Crystals that contain oxygen: volume per atom, density, minimum direct gap and formation energy

VASP 6.6.1 calculations at the PBEsol level gave the volume per atom, density, minimum direct gap and formation energy of the 10 crystals that contain oxygen listed here.

| crystal | volume per atom (Å³) | density (g/cm³) | minimum direct gap (eV) | formation energy (eV/atom) |
|---|---|---|---|---|
| V2CuHO6 (R3) | 9.071 | 4.80 | 0.469 | -1.751 |
| Sc4GeO8 (C2/m) | 11.886 | 4.09 | 3.563 | -3.132 |
| LiZr2AlO6 (Pmm2) | 12.771 | 4.06 | 2.372 | -2.890 |
| Zn3CdO4 (Pmm2) | 12.810 | 6.04 | 0.181 | -1.351 |
| ScNbSn2O6 (P4/mmm) | 13.118 | 5.97 | 1.041 | -2.264 |
| CuReO4 (Fd-3m) | 13.159 | 6.60 | 1.837 | -1.228 |
| KYZr2O6 (P4/mmm) | 13.582 | 4.97 | 2.948 | -3.187 |
| Hf2Ge3SnO9 (P3m1) | 13.779 | 6.73 | 3.163 | -2.203 |
| NaHf2BiO6 (P4mm) | 13.793 | 8.25 | 2.831 | -2.730 |
| NaAuO (Cmme) | 18.485 | 7.07 | 1.681 | -0.742 |

NaAuO has the largest volume per atom in the table (18.485 Å³), and V2CuHO6 has the smallest (9.071 Å³). Crystals with a higher density mostly have a larger volume per atom. One exception: V2CuHO6 has a higher density than LiZr2AlO6 (4.80 g/cm³ against 4.06 g/cm³), while its volume per atom is smaller (9.071 Å³ against 12.771 Å³). Zn3CdO4 and KYZr2O6 also deviate. The density of Zn3CdO4 is higher (6.04 g/cm³ against 4.97 g/cm³), but its volume per atom, 12.810 Å³, is smaller than the 13.582 Å³ of KYZr2O6. Density equals mean atomic mass over volume per atom. The factor 1.6605 converts the quotient from u/Å³ to g/cm³.